Calculated density, transverse speed of sound and mean nearest-neighbour distance of crystals of space group C2

For 8 crystals of space group C2, the density, transverse speed of sound and mean nearest-neighbour distance given here were calculated with PET-OMat-S, using UPET 0.3.1.

```
crystal       density (g/cm³)  transverse speed of sound (km/s)  mean nearest-neighbour distance (Å)
CsRb3Ga4S8                3.1                               1.4                                 2.62
TaVMo8Si3Ge3              9.1                               3.5                                 2.55
Al2Cu2Te3S                4.9                               2.2                                 2.43
Hf3Ge3N8                  8.0                               2.2                                 1.90
Cs3RbGa4S8                3.3                               1.4                                 2.65
VCoNi3Mo                  9.0                               3.1                                 2.53
CoCu2SnTe4                6.0                               1.6                                 2.59
In2Cu2Te3S                5.6                               1.9                                 2.49
```

For the subset of 4 crystals that contain sulfur, the average transverse speed of sound amounts to 1.7 km/s, whereas the other crystals give an average of 2.6 km/s. In general, a higher transverse speed of sound goes together with a higher density in this set, although the relation is not strict. One departure from this pattern concerns Al2Cu2Te3S and CoCu2SnTe4. The transverse speed of sound of Al2Cu2Te3S is higher (2.2 km/s against 1.6 km/s), while its density is lower (4.9 g/cm³ against 6.0 g/cm³).